**A look at ionisation energy and electron affinity in films that contain sulfur**

Collected below are 9 films that contain sulfur and their ionisation energy and electron affinity, each value the result of a PBE calculation in VASP.

| crystal | crystal structure | film | ionisation energy (eV) | electron affinity (eV) |
|---|---|---|---|---|
| LiPS3(110) | C2/m | 5.6 Å | 6.42 | 4.3 |
| Ti3SO5(100) | – | 14 Å, S at the surface | 6.26 | 6.1 |
| Ga2S3(010) | Cc | 9.8 Å | 6.23 | 4.4 |
| Zn2CdSeS2(100) | Imm2 | 6.0 Å | 5.79 | 3.9 |
| CdHgS2(11-20) | R3m | 10.5 Å | 5.76 | 4.8 |
| CuInS2(110) | I-42d | 3.9 Å | 5.43 | 4.0 |
| Pb5Se2S3(100) | Imm2 | 4.3 Å | 4.75 | 3.1 |
| CaMgS2(001) | – | 10 Å, Ca at the surface | 4.56 | 2.0 |
| Pb2SeS(110) | P4/mmm | 6.0 Å | 4.44 | 3.0 |

- Where the ionisation energy is higher, the electron affinity is mostly larger too.
- Not every pair fits. With an ionisation energy of 6.42 eV, LiPS3(110) is ahead of CdHgS2(11-20) at 5.76 eV, but its electron affinity of 4.3 eV is smaller than the 4.8 eV of CdHgS2(11-20).
- Among the 3 crystals that contain selenium, the mean ionisation energy is 4.99 eV. For all the others it is 5.78 eV.